For 9 crystals that contain molybdenum, the density of states near the Fermi level and mean nearest-neighbour distance were calculated with PBE+D3(BJ) in VASP and collected in the table below. The mean atomic mass was worked out from the formula and was not part of the computed results.

| crystal | structure | DOS within 0.2 eV of the Fermi level (states/eV per atom) | mean nearest-neighbour distance (Å) | mean atomic mass (u) |
|---|---|---|---|---|
| NbMo2S6 | Cm | 0.370 | 2.407 | 53 |
| ReMoSe2S2 | Cm | 0.427 | 2.427 | 84 |
| NbMoSeS3 | P3m1 | 0.453 | 2.453 | 61 |
| ReMoP2Cl2 | Cm | 0.474 | 2.403 | 69 |
| TaMoBr2N2 | P-6m2 | 0.481 | 2.363 | 77 |
| NbMoSe4 | Cm | 0.553 | 2.547 | 84 |
| MoSO | P4/nmm | 0.575 | 2.249 | 48 |
| NbMoI2N2 | P-6m2 | 0.697 | 2.456 | 78 |
| NbMoN2Cl2 | P-6m2 | 0.831 | 2.299 | 48 |

The mean nearest-neighbour distance ranged from 2.249 Å for MoSO to 2.547 Å for NbMoSe4. Where the mean atomic mass was higher, the mean nearest-neighbour distance was mostly larger too. TaMoBr2N2 and NbMo2S6 did not fit this. The mean atomic mass of TaMoBr2N2 was higher (77 u against 53 u), but its mean nearest-neighbour distance, 2.363 Å, was smaller than the 2.407 Å of NbMo2S6.